**Computed formation energy, effective hole mass and minimum direct gap across crystals that contain oxygen**

Calculations with PBEsol in Quantum ESPRESSO gave the formation energy, effective hole mass and minimum direct gap shown here. The set covers 9 crystals that contain oxygen.

| crystal | formation energy (eV/atom) | hole mass (mₑ) | minimum direct gap (eV) |
|---|---|---|---|
| BaSi2O5 (C2/m) | −2.7850 | 2.27 | 4.038 |
| Li8GeO6 (P6_3cm) | −1.9781 | 2.21 | 3.641 |
| ScTaO4 (I-4m2) | −3.2626 | 1.74 | 3.018 |
| CO2 (P4_12_12) | −0.9674 | 1.40 | 6.714 |
| AlBiO3 (R3m) | −2.1557 | 1.39 | 2.804 |
| Li8HfO6 (R-3) | −2.2960 | 1.24 | 5.676 |
| SrLaTiAlO6 (F-43m) | −3.3311 | 1.02 | 2.908 |
| Hf3SnPb2O9 (P4/mmm) | −2.5574 | 0.45 | 2.091 |
| K2SnPbO3 (C2) | −1.3657 | 0.23 | 1.163 |

No clear trend links the minimum direct gap to the formation energy here. The formation energy spans from −3.3311 eV/atom for SrLaTiAlO6 to −0.9674 eV/atom for CO2.